We ran SevenNet-l3i5 in SevenNet 0.13.0 on 7 crystals that contain gallium. What came out is the bulk modulus, elastic constant C11, elastic constant C13 and minimum optical phonon frequency you see in the table.

\begin{tabular}{lrrrrr}
\hline
crystal & structure & bulk modulus (GPa) & C11 (GPa) & C13 (GPa) & min. optical phonon at Γ (cm⁻¹) \\
\hline
Ti2GaN & R3m & 151.6 & 232.09 & 104.42 & 104.25 \\
AlGaAg2O4 & P-3m1 & 145.5 & 237.02 & 74.01 & 41.18 \\
Al5GaAs5P & P3m1 & 80.5 & 96.90 & 72.74 & 39.70 \\
GaNi6Sn & P-6m2 & 172.7 & 247.54 & 123.80 & 89.08 \\
Ga6As5P & P3m1 & 62.2 & 108.48 & 35.57 & 36.35 \\
AlGa3Sb3P & P3m1 & 44.2 & 69.57 & 28.74 & 37.09 \\
GdGa3O6 & R3 & 152.9 & 275.30 & 87.08 & 124.19 \\
\hline
\end{tabular}

The minimum optical phonon frequency runs from 36.35 cm⁻¹ for Ga6As5P up to 124.19 cm⁻¹ for GdGa3O6. Put the minimum optical phonon frequency next to the bulk modulus. Mostly, when one goes up, so does the other. Here's an exception. The minimum optical phonon frequency of Ti2GaN, 104.25 cm⁻¹, is higher than the 89.08 cm⁻¹ of GaNi6Sn. Even so, the bulk modulus of Ti2GaN is lower: 151.6 GPa, where GaNi6Sn has 172.7 GPa. Split the table. The 3 crystals that contain phosphorus have a mean minimum optical phonon frequency of 37.71 cm⁻¹. The others have 89.67 cm⁻¹.